### Table of maximum gap near the Fermi level, change in volume per atom and distance to the site's neighbours for indium-doped crystals that contain sulfur

The maximum gap near the Fermi level, change in volume per atom and distance to the site's neighbours given here for 18 indium-doped crystals that contain sulfur came from PBE calculations run in VASP.

| crystal | crystal structure | defect | max. gap near the Fermi level (eV) | change in volume (%) | mean distance to neighbours (Å) |
|---|---|---|---|---|---|
| ZnCd2SeS2 | P3m1 | In-doped, cell of 24 atoms | 0.3 | 3.4 | 2.68 |
| Zn2SeS | P-4m2 | In-doped, cell of 32 atoms | 1.1 | 2.9 | 2.62 |
| MgZn2CdS4 | R3m | In-doped, cell of 32 atoms | 1.3 | 2.8 | 2.60 |
| ZnS | wurtzite | In-doped, cell of 36 atoms | 1.6 | 2.7 | 2.62 |
| CdSO4 | Pmn2_1 | In-doped, cell of 24 atoms | 1.8 | 2.5 | 2.45 |
| Zn2CdS3 | I-4m2 | In-doped, cell of 30 atoms | 1.3 | 1.4 | 2.61 |
| Cd5Te4S | R3m | In-doped, cell of 30 atoms | 0.2 | 1.2 | 2.93 |
| Cd2HgS3 | P3m1 | In-doped, cell of 24 atoms | 0.4 | 1.2 | 2.54 |
| ZnCd3Se2S2 | Pm | In-doped, cell of 32 atoms | 0.6 | 1.1 | 2.67 |
| CdZnS2 | P3m1 | In-doped, cell of 32 atoms | 1.1 | 1.1 | 2.55 |
| MgZnCdS3 | P3m1 | In-doped, cell of 36 atoms | 1.3 | 1.0 | 2.59 |
| CdS | wurtzite | In-doped, −0.8% biaxial strain in the (0001) plane, cell of 36 atoms | 1.0 | 0.8 | 2.57 |
| CdPb2SeS2 | P3m1 | In-doped, cell of 24 atoms | 0.3 | 0.7 | 2.88 |
| Cd2SeSO8 | Pm | In-doped, cell of 24 atoms | 1.9 | 0.7 | 2.29 |
| CdPb3S4 | R-3m | In-doped, cell of 32 atoms | 0.5 | 0.6 | 2.85 |
| SnS2 | Fd-3m | In-doped, cell of 24 atoms | 1.1 | 0.4 | 2.66 |
| HfSn3S8 | R-3m | In-doped, cell of 24 atoms | 0.7 | 0.3 | 2.66 |
| Na6Sn2S7 | C2/c | In-doped, cell of 30 atoms | 1.9 | -0.7 | 2.48 |

In most pairs of crystals, the one with the larger distance to the site's neighbours had the smaller maximum gap near the Fermi level. An example that did not follow was In-doped ZnS against In-doped Cd2HgS3. The distance to the site's neighbours was 2.62 Å for In-doped ZnS and 2.54 Å for In-doped Cd2HgS3, yet the maximum gap near the Fermi level of In-doped ZnS (1.6 eV) was larger than that of In-doped Cd2HgS3 (0.4 eV). At the two ends of the range of distance to the site's neighbours stood In-doped Cd5Te4S with 2.93 Å and In-doped Cd2SeSO8 with 2.29 Å. In-doped Cd2HgS3 and In-doped CdZnS2 had nearly the same distance to the site's neighbours (2.54 Å and 2.55 Å) but clearly different maximum gaps near the Fermi level (0.4 eV and 1.1 eV).